The following table holds mean nearest-neighbour distance and work function of 13 films that contain tantalum, as computed with r2SCAN in the unnamed plane-wave code.

```
crystal             crystal structure                     film  mean nearest-neighbour distance (Å)  work function (eV)
Ta5CoMo4(110)                  P4/mmm                    9.0 Å                                 2.66               4.707
Ta2Mo2CN(100)                   I-4m2                    4.3 Å                                 2.11               4.031
Ta2NbW5(100)                   I4/mmm                    6.8 Å                                 2.73               4.804
TaNb4Ru5(100)                    C2/m                   19.9 Å                                 2.61               3.956
Ta3CN2(010)                        Cm                    8.9 Å                                 2.13               4.581
Ta18Al19Ga2(10-11)                  –  13 Å, Ga at the surface                                 2.63               3.975
Ta8W(100)                      I4/mmm                   19.6 Å                                 2.78               3.792
TaNbC2(11-20)                    R-3m                    9.4 Å                                 2.16               3.829
Ta6Al7(10-11)                    R-3m                   13.1 Å                                 2.64               4.002
TiTaSi2Ge2(100)                    C2                   10.6 Å                                 2.56               4.330
TaW6(010)                        Fmmm                    4.5 Å                                 2.61               4.688
Ta2AlC(11-20)                P6_3/mmc                    4.6 Å                                 2.27               3.860
Ta10CoPtMo8(110)                    –   9 Å, Pt at the surface                                 2.68               4.773
```

Among these crystals, Ta2NbW5(100) shows the largest work function (4.804 eV), while Ta8W(100) shows the smallest (3.792 eV). The work function does not follow the mean nearest-neighbour distance in any clear way here. For the 3 entries that contain aluminium, the mean work function comes to 3.946 eV. The other entries give 4.349 eV.